Calculated values of mean nearest-neighbour distance, Poisson's ratio and shear modulus for crystals of space group Cmcm

Calculations with LDA in VASP were carried out for 6 crystals of space group Cmcm. The resulting mean nearest-neighbour distance, Poisson's ratio and shear modulus are summarized in the table.

| crystal | mean nearest-neighbour distance (Å) | Poisson's ratio | shear modulus (GPa) |
|---|---|---|---|
| Ag2Se | 2.5162 | 0.35 | 12 |
| AgAuS | 2.3822 | 0.37 | 14 |
| LiAgS | 2.3728 | 0.33 | 10 |
| VGaO4 | 1.7406 | 0.26 | 61 |
| VAlO4 | 1.7290 | 0.25 | 73 |
| B3P2N | 1.5814 | 0.23 | 60 |

Values of the mean nearest-neighbour distance range from 1.5814 Å for B3P2N to 2.5162 Å for Ag2Se. Crystals with a higher Poisson's ratio tend to have a larger mean nearest-neighbour distance as well. One deviation is seen for AgAuS compared with Ag2Se: the Poisson's ratio is higher for AgAuS (0.37) than for Ag2Se (0.35), whereas the mean nearest-neighbour distance of AgAuS (2.3822 Å) is smaller than that of Ag2Se (2.5162 Å).